### Band gaps for crystals of space group R3m

I computed band gaps for 15 crystals of space group R3m with PBE+SOC, using GPAW 26.7.0. The results are in the table. Structural relaxation was done separately, with PBEsol. The mean atomic mass column comes straight from the formula.

```
crystal     mean atomic mass (u)  band gap (eV)
LiScSe2                    52.46          1.560
AlInP2                     50.94          1.349
Al2AsP                     39.96          1.283
TaCu3Te3Se                104.17          0.926
LiScTeSe                   64.62          0.686
Si3Ge                      39.22          0.469
AlInAs2                    72.91          0.465
InAlSb2                    96.33          0.192
In2AsP                     83.88          0.000
AlAuTe2                   119.79          0.000
Si3C                       24.07          0.000
MoSiC2                     37.01          0.000
In2SbAs                   106.58          0.000
WSiC2                      58.99          0.000
AlAuSe2                    95.47          0.000
```

Al2AsP and Si3Ge have nearly the same mean atomic mass, 39.96 u and 39.22 u, but clearly different band gaps: 1.283 eV and 0.469 eV. I find no clear relation between the mean atomic mass and the band gap in this table. The 3 crystals that contain carbon have a mean band gap of 0.000 eV. The others average 0.578 eV.